Here we have 14 crystals that contain tungsten. Their volume per atom and density were computed with PBE, using VASP. Unlike the other columns, the mean atomic mass needs no calculation, since the formula fixes it.

```
crystal          structure  volume per atom (Å³)  mean atomic mass (u)  density (g/cm³)
Sc6WS                Pm-3m                  22.0                    61              4.6
CsWS3     cubic perovskite                  22.6                    83              6.1
WC4                   Cmmm                  11.2                    46              6.9
Ti4W                  R-3m                  16.9                    75              7.4
WB5                  F-43m                   7.6                    40              8.6
WS                    Cmcm                  19.8                   108              9.1
Ba2W3                Pm-3m                  28.9                   165              9.5
W3C2                P6/mmm                  17.2                   115             11.1
Al4W5Mo7                Cm                  15.7                   106             11.3
WMo3                 Fm-3m                  15.9                   118             12.3
W4Si                P4/mmm                  19.9                   153             12.8
ZnW3            Cu3Au type                  15.6                   154             16.4
TaW6Ge                P4mm                  16.2                   170             17.4
TaW5                P4/mmm                  16.4                   183             18.5
```

Of all entries, TaW5 has the highest density, at 18.5 g/cm³, and Sc6WS the lowest, at 4.6 g/cm³. The mean atomic mass and the density tend to go up together: where the mean atomic mass is higher, the density is mostly higher as well.

The tendency does not hold for CsWS3 and WB5. The mean atomic mass is 83 u for CsWS3 and 40 u for WB5, while the density is 6.1 g/cm³ and 8.6 g/cm³ respectively, so the density of CsWS3 is lower. Why is CsWS3 less dense than WB5 when its atoms are heavier? Each atom takes up more room (22.6 Å³ against 7.6 Å³), and that explains it.